# Calculated volume per atom, electronic permittivity and minimum direct gap of crystals that contain lithium

The volume per atom, electronic permittivity and minimum direct gap listed here for 8 crystals that contain lithium are calculated values. We obtained them with LDA in Quantum ESPRESSO 7.5. The mean atomic mass is included for reference. It follows from the formula and involves no calculation of the crystal.

| crystal | structure | volume per atom (Å³) | electronic relative permittivity | minimum direct gap (eV) | mean atomic mass (u) |
|---|---|---|---|---|---|
| LiAlO2 | R-3m | 7.8 | 3.10 | 6.914 | 16.48 |
| LiSi2N3 | Cmc2_1 | 9.5 | 4.29 | 5.556 | 17.52 |
| LiCl | CsCl type | 16.0 | 3.31 | 4.814 | 21.20 |
| Li3ClO | Pm-3m | 10.7 | 3.30 | 4.688 | 14.45 |
| Li2HfO3 | C2/m | 10.2 | 3.75 | 4.669 | 40.06 |
| LiHO | P4/nmm | 8.0 | 2.47 | 4.232 | 7.98 |
| LiBr | CsCl type | 19.9 | 3.86 | 3.572 | 43.42 |
| LiI | CsCl type | 26.6 | 4.59 | 2.012 | 66.92 |

As a rule, the volume per atom is larger where the mean atomic mass is higher. This is a tendency, not a strict law. LiSi2N3 and Li3ClO go against this tendency. LiSi2N3 has the higher mean atomic mass of the two (17.52 u against 14.45 u), yet its volume per atom (9.5 Å³) is smaller than that of Li3ClO (10.7 Å³). Down one group of the periodic table, with everything else unchanged, the volume per atom rises step by step: LiCl 16.0 Å³, LiBr 19.9 Å³, LiI 26.6 Å³. The mean volume per atom is 9.2 Å³ among the 4 crystals that contain oxygen and 18.0 Å³ among the others. The largest volume per atom here is that of LiI, 26.6 Å³, and the smallest is that of LiAlO2, 7.8 Å³.